The table gives effective hole mass and formation energy of 14 crystals that contain magnesium. These are calculated values, obtained with PBEsol in the unnamed plane-wave code.

```
crystal	structure	hole mass (mₑ)	formation energy (eV/atom)
Mg2Zn2CdTe5	Imm2	0.3	-0.55
MgCd5SeS5	P31m	0.4	-0.75
MgZn4S5	R3m	0.4	-0.94
Mg2ZnCd2S5	Imm2	0.5	-0.98
Mg5TeSe4	I-4m2	0.7	-1.13
MgZn4S3O2	Imm2	0.5	-1.19
MgZnCd2O4	P-4m2	0.3	-1.51
MgZn4O5	I-4	0.6	-1.70
MgGeO2	P2_1/m	1.1	-1.79
SrMgO4	P2_1/c	2.5	-1.81
Mg3Zn2GeO6	P3m1	2.9	-1.91
Mg2ZnO3	P-3m1	1.1	-2.30
MgZnSi2O6	I222	2.6	-2.55
Mg3ZrHf2O9	P4/mmm	1.7	-2.60
```

The trend is negative. Crystals whose effective hole mass is larger usually show a lower formation energy. Mg2ZnCd2S5 and MgZnCd2O4 go against this. Mg2ZnCd2S5 has the larger effective hole mass (0.5 mₑ against 0.3 mₑ), yet its formation energy is higher: -0.98 eV/atom against -1.51 eV/atom. Grouped by whether they contain cadmium: mean effective hole mass is 0.4 mₑ for the 4 that do and 1.4 mₑ for those that do not.